**Calculated values of electron affinity and ionisation energy across films with (11-20) faces**

The data set covers 11 films with (11-20) faces. For each of them the electron affinity and ionisation energy were calculated in GPAW 26.7.0 with WC, and the results are listed in the table. The calculations start from crystal structures that had previously been relaxed with PBEsol.

| crystal | crystal structure | film | electron affinity (eV) | ionisation energy (eV) |
|---|---|---|---|---|
| MgZnSe2(11-20) | R3m | 12.2 Å | 3.88 | 5.949 |
| MgCdSe2(11-20) | R3m | 6.4 Å | 3.83 | 5.823 |
| Zn2TeS(11-20) | R3m | 6.1 Å | 3.73 | 5.524 |
| Mg3Te2S(11-20) | P-3m1 | 8.0 Å | 3.88 | 4.998 |
| GaBSb2(11-20) | R3m | 4.0 Å | 3.92 | 4.909 |
| B2CS(11-20) | R3m | 8.7 Å | 4.20 | 4.749 |
| In2AsN(11-20) | R3m | 5.8 Å | 4.49 | 4.747 |
| In3SbPN(11-20) | P3m1 | 6.1 Å | 4.44 | 4.578 |
| BiSb(11-20) | R3m | 11.1 Å | 4.33 | 4.396 |
| BaPbH6(11-20) | R-3m | 3.6 Å | 3.45 | 4.393 |
| SrAl2Si2(11-20) | P-3m1 | 10.4 Å | 3.50 | 3.574 |

The electron affinity is largest for In2AsN(11-20), with 4.49 eV, and smallest for BaPbH6(11-20), with 3.45 eV. There is no evident connection between the ionisation energy and the electron affinity of the crystals listed here. Although the ionisation energy of BiSb(11-20) is close to that of BaPbH6(11-20), at 4.396 eV compared with 4.393 eV, the two crystals have clearly different electron affinities, 4.33 eV for BiSb(11-20) and 3.45 eV for BaPbH6(11-20). Taken together, the 3 crystals in the table that contain antimony reach a mean electron affinity of 4.23 eV, while the others average 3.87 eV.